For 8 point defects in crystals that contain iodine, we calculated the maximum atomic spin moment and gap between filled and empty levels with HSE06, running VASP. Here is what came out. The crystal structures were relaxed beforehand with PBE+D3(BJ).

```
crystal,crystal structure,defect,max. spin moment of an atom (μB),gap between filled and empty levels (eV)
CdI2,P6_3mc,"Te-doped, cell of 24 atoms",0.38,0.0
BiI,C2/m,"Sn-doped, cell of 24 atoms",0.26,0.1
HfAsI,P3m1,"As vacancy, −1% biaxial strain in the (0001) plane, cell of 26 atoms",0.08,0.2
Sb4S4I3Br,Pm,"As-doped, cell of 24 atoms",0.18,0.3
SbSeI,Pnma,12.5% Te,0.43,0.5
SbI3,P-31m,"I vacancy, cell of 23 atoms",0.14,0.6
SbSI,Pnma,"Te-doped, cell of 24 atoms",0.45,0.6
BeI2,Ibam,10% B,0.27,1.1
```

Put side by side, the maximum atomic spin moment and gap between filled and empty levels values show no clear pattern. BeI2 with 10% B comes out on top for gap between filled and empty levels with 1.1 eV, while Te-doped CdI2 sits at the bottom with 0.0 eV.